PBEsol calculations in Quantum ESPRESSO gave the static permittivity, density, refractive index and minimum optical phonon frequency listed here for 7 crystals that contain oxygen.

\begin{tabular}{lrrrrr}
\hline
crystal & structure & static relative permittivity & density (g/cm³) & long-wavelength refractive index & min. optical phonon at Γ (cm⁻¹) \\
\hline
NaNO3 & R-3c & 5.74 & 2.265 & 1.51 & 61.55 \\
Na2CaOF2 & P4/mmm & 6.19 & 2.365 & 1.52 & 104.78 \\
Si3SnO8 & C2/m & 13.81 & 5.157 & 1.94 & 172.91 \\
MgZnO2 & P-6m2 & 11.74 & 4.522 & 1.98 & 196.43 \\
Sc2O3 & P6/mmm & 13.51 & 3.173 & 2.02 & 150.74 \\
TiGeO3 & R-3 & 27.75 & 3.988 & 2.46 & 100.13 \\
LaCuSeO & P4/nmm & 20.34 & 7.096 & 2.90 & 50.99 \\
\hline
\end{tabular}

At 7.096 g/cm³, the density of LaCuSeO is the highest in the table. At 2.265 g/cm³, that of NaNO3 is the lowest. Density and static permittivity mostly rise together: a higher density usually means a higher static permittivity. Si3SnO8 goes against this: its density is higher than that of TiGeO3 (5.157 g/cm³ against 3.988 g/cm³), yet its static permittivity is lower (13.81 against 27.75).